Calculated maximum atomic spin moment and formation energy of crystals of space group Pmmm

Using SIESTA 5.4.2 at the PBE level, we obtain the maximum atomic spin moment and formation energy for 13 crystals of space group Pmmm. The table below summarizes them. Unlike the other columns, the mean atomic mass requires no calculation, since the formula determines it.

```
crystal,mean atomic mass (u),max. spin moment of an atom (μB),formation energy (eV/atom)
Fe2CoAu,91.9,2.821,0.09
MnFeNiCu,58.3,3.099,0.08
FeCoPd2,81.9,3.110,-0.01
FePd3,93.8,3.298,-0.11
CoSnO2,52.4,2.225,-0.63
Ti2NbVSe8,72.6,1.480,-0.84
ZnFeO2,38.3,3.532,-1.18
MgCoO2,28.8,2.399,-1.79
MgFeO2,28.0,3.458,-1.85
CaFeO2,32.0,3.534,-1.92
NbV2WO8,42.2,1.769,-2.33
TaNbV2O8,42.0,1.636,-2.54
Ti2NbVO8,30.6,1.322,-2.92
```

For the formation energy, Fe2CoAu marks the upper end of the table at 0.09 eV/atom, and Ti2NbVO8 marks the lower end at -2.92 eV/atom. The mean atomic mass and the formation energy largely move together: where the mean atomic mass is higher, the formation energy is usually higher too. One exception concerns TaNbV2O8 and MgCoO2: TaNbV2O8 has the higher mean atomic mass, 42.0 u compared with 28.8 u, but its formation energy, -2.54 eV/atom, is lower than the -1.79 eV/atom of MgCoO2. The mean formation energy is -1.90 eV/atom among the 8 crystals that contain oxygen and -0.16 eV/atom among the others. Calculations of this kind do not show whether all of these crystals can be made. Some of them exist only on paper.